Calculations with PET-OMat-S in UPET were carried out for 12 crystals that contain nitrogen, and the resulting estimated Vickers hardness, Debye temperature and longitudinal speed of sound are collected in the table.

<table>
<tr><th>crystal</th><th>structure</th><th>estimated Vickers hardness (GPa)</th><th>elastic Debye temperature (K)</th><th>longitudinal speed of sound (km/s)</th></tr>
<tr><td>In8P3N5</td><td>P3m1</td><td>5</td><td>309.6</td><td>4.801</td></tr>
<tr><td>Ga2InAsN2</td><td>P3m1</td><td>6</td><td>338.3</td><td>5.007</td></tr>
<tr><td>Sn3N4</td><td>P31c</td><td>7</td><td>373.7</td><td>5.649</td></tr>
<tr><td>Ga3In4N7</td><td>R3m</td><td>10</td><td>445.2</td><td>5.903</td></tr>
<tr><td>AlIn3N4</td><td>P-43m</td><td>11</td><td>460.1</td><td>6.111</td></tr>
<tr><td>Al4As2PN</td><td>Cm</td><td>7</td><td>477.2</td><td>6.733</td></tr>
<tr><td>Si3GeSn2N8</td><td>Pm</td><td>9</td><td>515.1</td><td>6.802</td></tr>
<tr><td>GaInBN3</td><td>Imm2</td><td>11</td><td>517.1</td><td>6.826</td></tr>
<tr><td>AlGa2N3</td><td>P3m1</td><td>17</td><td>692.2</td><td>8.017</td></tr>
<tr><td>Si3Ge2SnN8</td><td>C2</td><td>16</td><td>688.4</td><td>8.384</td></tr>
<tr><td>SiGe5N8</td><td>F-43m</td><td>26</td><td>816.5</td><td>8.644</td></tr>
<tr><td>B7As2P3N2</td><td>Imm2</td><td>18</td><td>835.3</td><td>9.233</td></tr>
</table>

A higher longitudinal speed of sound mostly goes together with a higher Debye temperature in this table. A counterexample is given by Si3Ge2SnN8 and AlGa2N3. Although Si3Ge2SnN8 has the higher longitudinal speed of sound (8.384 km/s against 8.017 km/s), a lower Debye temperature is obtained for it (688.4 K against 692.2 K). A mean longitudinal speed of sound of 5.730 km/s is obtained for the 5 crystals that contain indium, compared with 7.637 km/s for the others. The lowest longitudinal speed of sound is obtained for In8P3N5 (4.801 km/s) and the highest longitudinal speed of sound for B7As2P3N2 (9.233 km/s).